**Crystals of space group C222 that contain silicon: volume per atom and density**

Listed below are 11 crystals of space group C222 that contain silicon. Their volume per atom and density were calculated in VASP 6.6.1 with PBE.

```json
[
  {"crystal": "ZrSi2O6", "volume per atom (Å³)": 17.445, "density (g/cm³)": 2.6},
  {"crystal": "Zr3HfSi8", "volume per atom (Å³)": 16.540, "density (g/cm³)": 5.7},
  {"crystal": "Zr3TaSi8", "volume per atom (Å³)": 16.076, "density (g/cm³)": 5.8},
  {"crystal": "Hf3TaSi8", "volume per atom (Å³)": 15.751, "density (g/cm³)": 8.3},
  {"crystal": "ZrHf2MoSi8", "volume per atom (Å³)": 15.580, "density (g/cm³)": 6.8},
  {"crystal": "Zr2TiWSi8", "volume per atom (Å³)": 15.204, "density (g/cm³)": 5.8},
  {"crystal": "ZrTi3Si8", "volume per atom (Å³)": 14.820, "density (g/cm³)": 4.3},
  {"crystal": "ZrTaW2Si8", "volume per atom (Å³)": 14.733, "density (g/cm³)": 8.1},
  {"crystal": "Ti2Si3Ge", "volume per atom (Å³)": 14.656, "density (g/cm³)": 4.8},
  {"crystal": "Ti3TaSi8", "volume per atom (Å³)": 14.275, "density (g/cm³)": 5.3},
  {"crystal": "TiTaV2Si8", "volume per atom (Å³)": 13.640, "density (g/cm³)": 5.6}
]
```

Density and volume per atom show no clear relation in this table. Density equals mean atomic mass divided by volume per atom. With mass in u and volume in Å³, multiplying by 1.6605 gives g/cm³. The 5 crystals that contain titanium have a mean volume per atom of 14.519 Å³, the others 16.021 Å³. ZrSi2O6 has the largest volume per atom (17.445 Å³), and TiTaV2Si8 has the smallest volume per atom (13.640 Å³).